Table of surface energy and density of states near the Fermi level for films that contain carbon

For this table I ran VASP 6.6.1 with PBEsol on 6 films that contain carbon and took their surface energy and density of states near the Fermi level from the output.

| crystal | crystal structure | film | surface energy (J/m²) | DOS within 0.2 eV of the Fermi level (states/eV per atom) |
|---|---|---|---|---|
| HfTiC2(110) | P4/mmm | 11.2 Å | 1.836 | 0.189 |
| YB2C2(101) | P4/mbm | 8.8 Å | 2.122 | 0.222 |
| MoSi2C3(010) | Imm2 | 9.6 Å | 1.717 | 0.351 |
| NbC(11-20) | P6_3/mmc | 7.8 Å | 3.425 | 0.425 |
| ZrNb3C2N2(11-20) | P3m1 | 6.1 Å | 3.137 | 0.529 |
| Nb2V2CN3(100) | Imm2 | 4.3 Å | 3.185 | 0.951 |

The spread in surface energy is set by NbC(11-20), at 3.425 J/m², and MoSi2C3(010), at 1.717 J/m². There is a loose tendency for crystals with a higher density of states near the Fermi level to have a higher surface energy too. An exception I noticed is MoSi2C3(010): its density of states near the Fermi level of 0.351 states/eV per atom is above the 0.189 states/eV per atom of HfTiC2(110), but its surface energy, 1.717 J/m², is lower than the 1.836 J/m² I get for HfTiC2(110). Split by whether they contain niobium, the crystals give mean surface energies of 3.249 J/m² (those 3) and 1.892 J/m² (the rest).